Maximum atomic spin moment, change in volume per atom, gap between filled and empty levels and distance to the site's neighbours for a set of point defects in crystals that contain silicon

Below are 7 point defects in crystals that contain silicon with their maximum atomic spin moment, change in volume per atom, gap between filled and empty levels and distance to the site's neighbours. The values come from calculations with PBEsol, run in the unnamed code.

| crystal | crystal structure | defect | max. spin moment of an atom (μB) | change in volume (%) | gap between filled and empty levels (eV) | mean distance to neighbours (Å) |
|---|---|---|---|---|---|---|
| Si | Cmcm | Mo-doped, cell of 36 atoms | 1.225 | 0.9 | 0.195 | 2.424 |
| SiO2 | I-42d | 25% Bi | 0.265 | 7.8 | 0.395 | 2.122 |
| In2Si2O7 | C2/m | Hg-doped, cell of 33 atoms | 0.195 | 1.1 | 0.070 | 2.309 |
| SnSiO4 | C222_1 | Sb-doped, cell of 24 atoms | 0.193 | 1.3 | 0.390 | 1.987 |
| Si3GeO8 | C2 | Al-doped, cell of 48 atoms | 0.144 | 2.1 | 0.000 | 1.740 |
| Si2CO6 | C2 | 16.7% B | 0.143 | 1.2 | 0.000 | 1.452 |
| RuSi | P2_13 | 12.5% Ir | 0.128 | 0.5 | 0.000 | 2.698 |

Compare Hg-doped In2Si2O7 (maximum atomic spin moment 0.195 μB) with Sb-doped SnSiO4 (maximum atomic spin moment 0.193 μB). The maximum atomic spin moment is nearly the same. The gap between filled and empty levels is not: 0.070 eV against 0.390 eV. The maximum atomic spin moment and the gap between filled and empty levels tend to rise together. A larger maximum atomic spin moment mostly goes with a larger gap between filled and empty levels. The tendency does not hold for Mo-doped Si and SiO2 with 25% Bi. The maximum atomic spin moment of Mo-doped Si is larger (1.225 μB, against 0.265 μB for SiO2 with 25% Bi). Its gap between filled and empty levels is smaller (0.195 eV, against 0.395 eV).